Computed volume per atom, formation energy and density for crystals of three elements

We calculated the volume per atom, formation energy and density of 8 crystals of three elements with MACE-MPA-0 in MACE. The results are collected in the table.

```
crystal   structure  volume per atom (Å³)  formation energy (eV/atom)  density (g/cm³)
YNbO4        I4_1/a                12.968                      -3.268            5.246
Mg2ZnO3        C2/c                 9.806                      -2.374            4.572
CaCu2O2    I4_1/amd                13.590                      -1.505            4.867
Si2GeN4       I-42d                10.375                      -0.703            4.226
Ti4NbRu5       P4/m                14.846                      -0.654            8.833
GdPd3B        Pm-3m                16.247                      -0.602            9.961
AlGaNi2      P4/mmm                12.202                      -0.512            7.284
WMoN           P2/m                11.936                      -0.166           13.624
```

The density and the formation energy tend to rise together: a higher density usually comes with a higher formation energy. YNbO4 does not follow this tendency: its density is higher than that of Si2GeN4 (5.246 g/cm³ compared with 4.226 g/cm³), yet its formation energy is lower (-3.268 eV/atom compared with -0.703 eV/atom).